# Table of density and volume per atom for crystals of space group Pmma

The following density and volume per atom of 10 crystals of space group Pmma were calculated with SIESTA at the LDA level. The formula alone fixes the mean atomic mass, so this column is not a computed result.

\begin{tabular}{lrrr}
\hline
crystal & mean atomic mass (u) & density (g/cm³) & volume per atom (Å³) \\
\hline
Li2BiSbS4 & 59 & 4.843 & 20.3 \\
LiSbTe2 & 96 & 5.850 & 27.2 \\
Li2BiSbTe4 & 107 & 6.311 & 28.1 \\
TiPt & 121 & 13.661 & 14.8 \\
CuAuSn2 & 124 & 10.245 & 20.2 \\
NbIr & 143 & 15.396 & 15.4 \\
PtMo & 146 & 16.500 & 14.6 \\
AgW & 146 & 15.476 & 15.7 \\
IrW & 188 & 21.541 & 14.5 \\
PtW & 189 & 21.248 & 14.8 \\
\hline
\end{tabular}

The volume per atom tends to run against the density: a higher density usually comes with a smaller volume per atom. Li2BiSbTe4 and Li2BiSbS4 go against this tendency: Li2BiSbTe4 has the higher density (6.311 g/cm³ against 4.843 g/cm³), yet its volume per atom is larger (28.1 Å³ against 20.3 Å³). Li2BiSbTe4 is denser than Li2BiSbS4 although it has the larger volume per atom. Its atoms are heavier on average, 107 u against 59 u, and since density is mean atomic mass divided by volume per atom, this accounts for the difference. The volume per atom ranges from 14.5 Å³ for IrW to 28.1 Å³ for Li2BiSbTe4. The 3 crystals that contain antimony have a mean volume per atom of 25.2 Å³, the others one of 15.7 Å³.